**Comparing minimum direct gaps across crystals that contain zinc**

Below are 11 crystals that contain zinc. Their minimum direct gaps come from calculations with HSE06 in the unnamed code. Before these calculations, the structures had been relaxed with a different method, PBE. The mean atomic mass is not a calculated result. It follows from the formula.

| crystal | minimum direct gap (eV) | mean atomic mass (u) |
|---|---|---|
| ZrZnF6 (Fm-3m) | 8.80 | 33.8 |
| Zn4SiGeO8 (I-4) | 4.17 | 35.0 |
| Zn4CdSnO6 (Cm) | 2.09 | 49.1 |
| ZnSiO3 (Pmn2_1) | 4.44 | 28.3 |
| Zn5CdO6 (Cm) | 2.03 | 44.6 |
| MgZnO2 (Cm) | 3.55 | 30.4 |
| ZnS (zinc blende) | 3.23 | 48.7 |
| ZnCdSn2O6 (R3) | 2.79 | 51.1 |
| MgZnTe2 (P3m1) | 2.15 | 86.2 |
| TiZnO3 (Pna2_1) | 4.49 | 32.2 |
| Cu2ZnSnS4 (I-42m) | 1.01 | 54.9 |

Of all the crystals, ZrZnF6 has the largest minimum direct gap (8.80 eV). Cu2ZnSnS4 has the smallest minimum direct gap (1.01 eV). Crystals with a larger minimum direct gap mostly have a lower mean atomic mass. This is a trend, not a strict rule. An exception is ZnCdSn2O6. Its minimum direct gap is larger than that of Zn5CdO6, at 2.79 eV against 2.03 eV. Its mean atomic mass is higher, though, at 51.1 u against 44.6 u. 3 crystals in the table contain tin. Their mean minimum direct gap is 1.96 eV. The other crystals have a mean minimum direct gap of 4.11 eV.